Mercury-doped crystals compared by distance to the site's neighbours, change in volume per atom and substitution energy

The 13 mercury-doped crystals in this table are compared by distance to the site's neighbours, change in volume per atom and substitution energy. The calculations used PBE and were run in the unnamed code.

\begin{tabular}{lrrrrr}
\hline
crystal & crystal structure & defect & mean distance to neighbours (Å) & change in volume (\%) & substitution energy (eV) \\
\hline
ScGaO3 & Cm & Hg-doped, cell of 30 atoms & 2.36 & 2.78 & 9.0 \\
ScAlIn2N4 & P-42m & Hg-doped, cell of 32 atoms & 2.32 & 3.15 & 5.9 \\
AlGa2N3 & P6\_3mc & Hg-doped, cell of 36 atoms & 2.23 & 2.30 & 5.1 \\
MnIn2FeO6 & P-6m2 & Hg-doped, cell of 30 atoms & 2.40 & -0.52 & 3.2 \\
AlGaIn2P4 & P3m1 & Hg-doped, cell of 32 atoms & 2.56 & 1.17 & 2.1 \\
AlGa3In2As6 & P3m1 & Hg-doped, cell of 48 atoms & 2.65 & 0.84 & 1.7 \\
GaInAs2 & Amm2 & Hg-doped, cell of 32 atoms & 2.64 & 1.26 & 1.4 \\
In5As3P2 & Imm2 & Hg-doped, cell of 30 atoms & 2.64 & -0.16 & 1.2 \\
Ga3InAs4 & Amm2 & Hg-doped, cell of 32 atoms & 2.61 & -0.16 & 1.2 \\
Al4Ga4Sb5As3 & Cm & Hg-doped, cell of 32 atoms & 2.73 & 0.79 & 0.9 \\
In4Sb3As & P-43m & Hg-doped, cell of 32 atoms & 2.80 & -0.37 & 0.7 \\
Zn2Al5 & C2/m & Hg-doped, cell of 35 atoms & 2.93 & 1.51 & 0.5 \\
ScGaInSb3 & I4mm & Hg-doped, cell of 30 atoms & 3.05 & -0.44 & 0.4 \\
\hline
\end{tabular}

As a rule, a larger distance to the site's neighbours goes with a lower substitution energy, though not in every case. Compare Hg-doped AlGa3In2As6 (distance to the site's neighbours 2.65 Å, substitution energy 1.7 eV) with Hg-doped Ga3InAs4 (distance to the site's neighbours 2.61 Å, substitution energy 1.2 eV). The distance to the site's neighbours is larger for Hg-doped AlGa3In2As6, but the substitution energy is higher, contrary to the tendency. Energies of the defects refer to the neutral state and to exchange of atoms with the pure elements.